Calculated density of states near the Fermi level and work function for films with (11-20) faces

The table below lists the density of states near the Fermi level and work function of 9 films with (11-20) faces, all calculated with PBE in CP2K. The crystal structures were relaxed beforehand with PBEsol.

| crystal | crystal structure | film | DOS within 0.2 eV of the Fermi level (states/eV per atom) | work function (eV) |
|---|---|---|---|---|
| Co2NiSi6(11-20) | P-3m1 | 7.5 Å | 0.5 | 5.009 |
| CuAuSn2(11-20) | P-3m1 | 8.5 Å | 0.5 | 4.557 |
| ZrNbC2(11-20) | R-3m | 9.6 Å | 0.4 | 3.541 |
| Ag(11-20) | hcp | 7.2 Å | 0.3 | 4.275 |
| BaPtSb(11-20) | P-6m2 | 9.1 Å | 0.8 | 3.464 |
| ZrHfC2(11-20) | R-3m | 4.9 Å | 0.5 | 3.570 |
| IrRu(11-20) | R-3m | 8.1 Å | 1.4 | 4.535 |
| WSiC2(11-20) | P6_3mc | 7.7 Å | 0.3 | 4.744 |
| AlNi(11-20) | R-3m | 9.5 Å | 0.6 | 4.187 |

Co2NiSi6(11-20) has the largest work function in the table, at 5.009 eV, while BaPtSb(11-20) has the smallest work function, at 3.464 eV. We see no consistent pattern between the work function and the density of states near the Fermi level among these entries. The work function of CuAuSn2(11-20) and of IrRu(11-20) is nearly identical, at 4.557 eV and 4.535 eV, yet the density of states near the Fermi level is 0.5 states/eV per atom for CuAuSn2(11-20) and 1.4 states/eV per atom for IrRu(11-20).